Listed: band gap, volume per atom and minimum optical phonon frequency of 15 crystals that contain oxygen, computed with PBEsol in VASP.

```
crystal	structure	band gap (eV)	volume per atom (Å³)	min. optical phonon at Γ (cm⁻¹)
PbSbNO2	P4/mmm	0.0	13.3	-147
NbPbNO2	P4/mmm	0.0	13.2	-335
InAg3O2	Cmce	0.0	18.5	-37
VBO3	R-3c	0.0	8.8	250
Sr2CuO3	Immm	0.0	14.3	120
Zr3TiO8	I-42m	3.4	10.9	98
Mg6ZnO7	R-3m	3.5	9.4	92
KClO3	Pnma	5.5	17.3	34
Mg2TiO4	I-42d	4.3	12.6	121
ThO2	rutile	4.1	17.0	60
ZnCuO2	R-3m	0.0	9.5	-99
GeSnO4	Pmmm	0.7	10.9	90
ZrHf2TiO8	C222	3.0	13.3	104
MgCoO2	P3m1	0.0	11.5	119
Li2TaBiO6	R3	1.6	11.0	156
```

In this table, the band gap does not follow the minimum optical phonon frequency in any clear way. Sr2CuO3 and Mg2TiO4 have nearly the same minimum optical phonon frequency (120 cm⁻¹ and 121 cm⁻¹), but their band gap differs clearly: 0.0 eV against 4.3 eV. A negative entry in the frequency table stands for an imaginary frequency, which shows that this form of the structure is not stable.